## Calculated minimum direct gap and effective hole mass of crystals that contain phosphorus

The table below lists the minimum direct gap and effective hole mass of 10 crystals that contain phosphorus, as calculated with revPBE in GPAW. The structures used here had previously been relaxed with PBE. The mean atomic mass was determined from the chemical formula and not from the calculations.

| crystal | structure | minimum direct gap (eV) | hole mass (mₑ) | mean atomic mass (u) |
|---|---|---|---|---|
| Al5GaP6 | Cm | 2.10 | 0.417 | 32.5 |
| Al5InP6 | Cm | 1.96 | 0.414 | 36.3 |
| Al4GaAs2P3 | Imm2 | 1.53 | 0.400 | 42.0 |
| BaSrMg4P4 | P-3m1 | 1.71 | 0.352 | 44.6 |
| LiMgP | Pnma | 1.18 | 0.339 | 20.7 |
| AlB2SbP2 | P3m1 | 0.94 | 0.281 | 38.7 |
| AlGaInP3 | P3m1 | 1.12 | 0.245 | 50.7 |
| B4SbAs2P | P-42m | 1.00 | 0.243 | 43.2 |
| AlGa4P5 | Imm2 | 1.85 | 0.238 | 46.1 |
| Al4SbAs2P | P-42m | 0.68 | 0.230 | 51.3 |

Crystals with a larger effective hole mass tended to have a lower mean atomic mass. Compared with LiMgP, Al5InP6 had a larger effective hole mass, 0.414 mₑ against 0.339 mₑ, and yet a higher mean atomic mass, 36.3 u against 20.7 u, contrary to the tendency.

Another such case was found for BaSrMg4P4 and AlB2SbP2. Of the two, BaSrMg4P4 had the larger effective hole mass, at 0.352 mₑ compared with 0.281 mₑ for AlB2SbP2, but its mean atomic mass was higher, at 44.6 u against 38.7 u. The effective hole mass ranged from 0.230 mₑ for Al4SbAs2P to 0.417 mₑ for Al5GaP6. Averaged over the 3 crystals that contain antimony, the effective hole mass was 0.251 mₑ, and over the remaining ones 0.344 mₑ. The calculations said nothing about whether all of these crystals could be made. Several of them had only been proposed on paper.